The mean nearest-neighbour distance, elastic constant C12, Debye temperature and elastic constant C11 of 11 crystals of space group P4/mmm were computed with MACE-MPA-0+D3(BJ). MACE 0.3.16 was used for all runs, and the table shows the results. Calculations of this kind do not tell us whether each crystal can be made. Some of them exist only on paper.

| crystal | mean nearest-neighbour distance (Å) | C12 (GPa) | elastic Debye temperature (K) | C11 (GPa) |
|---|---|---|---|---|
| Sr6SnPbO2 | 2.764 | 26.4 | 291.07 | 93.02 |
| NaLaHf2O6 | 2.199 | 80.8 | 455.53 | 330.41 |
| SrCaHf2O6 | 2.219 | 82.2 | 497.83 | 356.99 |
| NaLaZr2O6 | 2.228 | 83.5 | 504.15 | 305.82 |
| Ba2HfTiO6 | 2.190 | 97.3 | 525.41 | 312.61 |
| Ba2YTaO6 | 2.227 | 99.9 | 453.88 | 243.73 |
| Ba2YNbO6 | 2.235 | 100.3 | 472.26 | 233.14 |
| TiPbSeO2 | 2.267 | 118.4 | 354.20 | 240.91 |
| KScTi2O6 | 2.060 | 124.5 | 617.39 | 310.26 |
| Ti2SnPbO6 | 2.130 | 130.6 | 523.35 | 317.42 |
| HfAl2PbO6 | 1.990 | 140.2 | 542.49 | 299.25 |

Of all crystals in the table, Sr6SnPbO2 has the largest mean nearest-neighbour distance and HfAl2PbO6 the smallest. Crystals with a larger mean nearest-neighbour distance mostly have a lower Debye temperature. NaLaZr2O6 and NaLaHf2O6 break the tendency. With 2.228 Å, NaLaZr2O6 has a larger mean nearest-neighbour distance than NaLaHf2O6, which has 2.199 Å. Yet the Debye temperature of NaLaZr2O6, 504.15 K, is higher than that of NaLaHf2O6, 455.53 K.